Here we collect calculated density and volume per atom for 14 crystals that contain gallium. The calculations used PBE and were run in VASP. The mean atomic mass in the table is not a result of the calculations. It follows directly from the formula.

```
crystal              density (g/cm³)  volume per atom (Å³)  mean atomic mass (u)
AlGa5As6 (P31m)                 4.82                 23.68                  68.8
Ga3O2 (Fmm2)                    4.95                 16.17                  48.2
Ga2P (I4/mmm)                   5.25                 17.97                  56.8
GaIn3As4 (P-4m2)                5.25                 28.20                  89.2
GaSe2 (cubic Laves)             5.27                 23.91                  75.9
ScGa3N2 (P4mm)                  5.36                 14.57                  47.0
Ga2SbP3 (P4/mmm)                5.46                 17.96                  59.0
Ga3Bi2N3 (R-3m)                 5.75                 24.16                  83.6
Ga2SnO4 (P3m1)                  5.79                 13.19                  46.0
GaSb4 (P-43m)                   6.00                 30.80                 111.4
Ga2PdTe3 (P-6m2)                6.02                 28.92                 104.8
Ga4As3N (I4/mmm)                6.08                 17.67                  64.7
Ga2AsN (R-3m)                   6.46                 14.68                  57.1
Ga3Ir2 (Pm-3m)                  9.55                 20.65                 118.7
```

Looking at the volume per atom column, the largest value is 30.80 Å³ for GaSb4 and the smallest is 13.19 Å³ for Ga2SnO4. Crystals with a higher mean atomic mass mostly have a larger volume per atom as well, though this is a tendency and not a strict rule. Ga3Ir2 and GaIn3As4 go against this trend. Ga3Ir2 has the higher mean atomic mass of the two (118.7 u against 89.2 u), yet its volume per atom (20.65 Å³) is smaller than that of GaIn3As4 (28.20 Å³).